This entry collects density, formation energy and lattice parameter a of 9 crystals of space group Fmm2 that contain phosphorus, each obtained with MACE-MPA-0 in MACE.

| crystal | density (g/cm³) | formation energy (eV/atom) | a (Å) |
|---|---|---|---|
| Al2B2Sb3P | 4.61 | 0.1115 | 7.50 |
| Al2In2AsP3 | 3.89 | -0.4058 | 8.15 |
| TaNb7P8 | 7.23 | -0.9860 | 6.58 |
| AlGaIn2As2P2 | 4.48 | -0.3362 | 8.20 |
| Rb2Ti2Cu2P3N | 3.56 | -0.5758 | 7.73 |
| Rb2Ti2Cu2PN3 | 4.09 | -0.5465 | 7.42 |
| Al2In2As3P | 4.39 | -0.3693 | 8.31 |
| Al2B2SbP3 | 3.44 | -0.1178 | 6.90 |
| Al8SbAs4PN2 | 3.68 | -0.4562 | 7.53 |

Al2In2As3P has the largest lattice parameter a in the table (8.31 Å), and TaNb7P8 has the smallest lattice parameter a (6.58 Å). In this set, formation energies and lattice parameters a vary without any clear connection. The 3 crystals that contain indium have a mean lattice parameter a of 8.22 Å, the others one of 7.28 Å.